A table of mean nearest-neighbour distance and layer spacing for sheets that contain tellurium

The table lists the mean nearest-neighbour distance and layer spacing of 20 sheets that contain tellurium, all calculated with rev-vdW-DF2 in VASP.

<table>
<tr><th>crystal</th><th>form</th><th>mean nearest-neighbour distance (Å)</th><th>layer spacing (Å)</th></tr>
<tr><td>CoTe2</td><td>parallel, Te over a deeper Te</td><td>2.5352</td><td>5.58</td></tr>
<tr><td>HfPtTeSe3</td><td>2 layers</td><td>2.5848</td><td>6.17</td></tr>
<tr><td>B2TeC</td><td>turned 180°, B over Te</td><td>1.8004</td><td>6.22</td></tr>
<tr><td>MoTeS</td><td>4 layers</td><td>2.5286</td><td>6.60</td></tr>
<tr><td>MoTeSe</td><td>3 layers</td><td>2.6098</td><td>6.79</td></tr>
<tr><td>CdPTe3</td><td>2 layers</td><td>2.5443</td><td>6.94</td></tr>
<tr><td>MoTe2</td><td>parallel, Te over Mo</td><td>2.7298</td><td>7.06</td></tr>
<tr><td>WTe2</td><td>parallel, Te over a hollow</td><td>2.7353</td><td>7.11</td></tr>
<tr><td>GaSb3Te2SeS3</td><td>2 layers</td><td>2.6740</td><td>9.33</td></tr>
<tr><td>BiSb3Te3S3</td><td>2 layers</td><td>2.8472</td><td>9.83</td></tr>
<tr><td>Sc2Te2S</td><td>2 layers</td><td>2.7072</td><td>9.84</td></tr>
<tr><td>CdSiTe2Se</td><td>turned 180°, Te over Se</td><td>2.7795</td><td>10.36</td></tr>
<tr><td>Bi2Te2Se</td><td>parallel, Te over Bi</td><td>3.0357</td><td>10.43</td></tr>
<tr><td>Ge2Sn2Te3Se</td><td>2 layers</td><td>2.8014</td><td>11.88</td></tr>
<tr><td>GeSb2Te3S</td><td>2 layers</td><td>2.8921</td><td>13.42</td></tr>
<tr><td>GeBiSbTe4</td><td>2 layers</td><td>3.0239</td><td>13.78</td></tr>
<tr><td>GeSb2Te4</td><td>parallel, Te over a deeper Te</td><td>2.9861</td><td>13.90</td></tr>
<tr><td>PbBi2Te4</td><td>2 layers</td><td>3.1478</td><td>14.10</td></tr>
<tr><td>SnBiSbTe4</td><td>parallel, Te over Sb</td><td>3.0952</td><td>14.32</td></tr>
<tr><td>GeBi2Te4</td><td>parallel, Te over Te</td><td>3.0306</td><td>15.22</td></tr>
</table>

- The mean nearest-neighbour distance ranges from 1.8004 Å for B2TeC up to 3.1478 Å for PbBi2Te4.
- On the whole, the mean nearest-neighbour distance is larger where the layer spacing is larger, although the rule is not strict.
- GeSb2Te4 and Bi2Te2Se provide a counterexample. The layer spacing of GeSb2Te4 is larger (13.90 Å against 10.43 Å), but the mean nearest-neighbour distance of GeSb2Te4 is smaller (2.9861 Å against 3.0357 Å).
- HfPtTeSe3 and B2TeC have nearly the same layer spacing, 6.17 Å and 6.22 Å, but clearly different mean nearest-neighbour distances, 2.5848 Å and 1.8004 Å.